### Table of band gap and electron affinity, films that contain mercury

The table lists 16 films that contain mercury with their band gap and electron affinity, calculated with HSE06 in VASP 6.6.1. The calculations used structures previously relaxed with r2SCAN.

<table>
<tr><th>crystal</th><th>crystal structure</th><th>film</th><th>band gap (eV)</th><th>electron affinity (eV)</th></tr>
<tr><td>BeCdHgSe3(11-20)</td><td>P3m1</td><td>4.1 Å</td><td>2.9</td><td>3.59</td></tr>
<tr><td>ZnHgTeSe(11-20)</td><td>P3m1</td><td>4.3 Å</td><td>2.9</td><td>3.23</td></tr>
<tr><td>ZnHgSe2(11-20)</td><td>R3m</td><td>4.1 Å</td><td>2.5</td><td>3.66</td></tr>
<tr><td>Zn4HgTe5(11-20)</td><td>R3m</td><td>8.7 Å</td><td>2.2</td><td>3.49</td></tr>
<tr><td>CdHgTeS(11-20)</td><td>P3m1</td><td>6.6 Å</td><td>2.2</td><td>3.94</td></tr>
<tr><td>ZnHgSeS(11-20)</td><td>R3m</td><td>8.1 Å</td><td>2.1</td><td>4.13</td></tr>
<tr><td>CdHg4S5(100)</td><td>Imm2</td><td>6.2 Å</td><td>1.9</td><td>4.30</td></tr>
<tr><td>HgSe(110)</td><td>zinc blende</td><td>4.3 Å</td><td>1.9</td><td>3.97</td></tr>
<tr><td>Cd2HgTe2Se(11-20)</td><td>P3m1</td><td>6.8 Å</td><td>1.8</td><td>3.96</td></tr>
<tr><td>ZnHg2Te3(010)</td><td>Imm2</td><td>6.9 Å</td><td>1.7</td><td>3.76</td></tr>
<tr><td>ZnHgS2(10-10)</td><td>P6_3mc</td><td>10.2 Å</td><td>1.7</td><td>4.39</td></tr>
<tr><td>CdHg2Te2Se(11-20)</td><td>P3m1</td><td>9.2 Å</td><td>1.5</td><td>4.08</td></tr>
<tr><td>ZnHg4Te5(11-20)</td><td>R3m</td><td>9.1 Å</td><td>1.5</td><td>4.00</td></tr>
<tr><td>Hg5TeSe4(100)</td><td>I-4m2</td><td>6.6 Å</td><td>1.3</td><td>4.35</td></tr>
<tr><td>Ag2HgGeSe4(100)</td><td>I-42m</td><td>8.8 Å</td><td>1.1</td><td>5.12</td></tr>
<tr><td>ZnCd2Hg3Te3S3(010)</td><td>Cm</td><td>19.5 Å</td><td>0.9</td><td>4.79</td></tr>
</table>

Crystals with a larger electron affinity mostly have a smaller band gap. ZnHgSeS(11-20) and ZnHg2Te3(010) run against this. ZnHgSeS(11-20) has the larger electron affinity (4.13 eV against 3.76 eV), but its band gap, 2.1 eV, is larger than the 1.7 eV of ZnHg2Te3(010).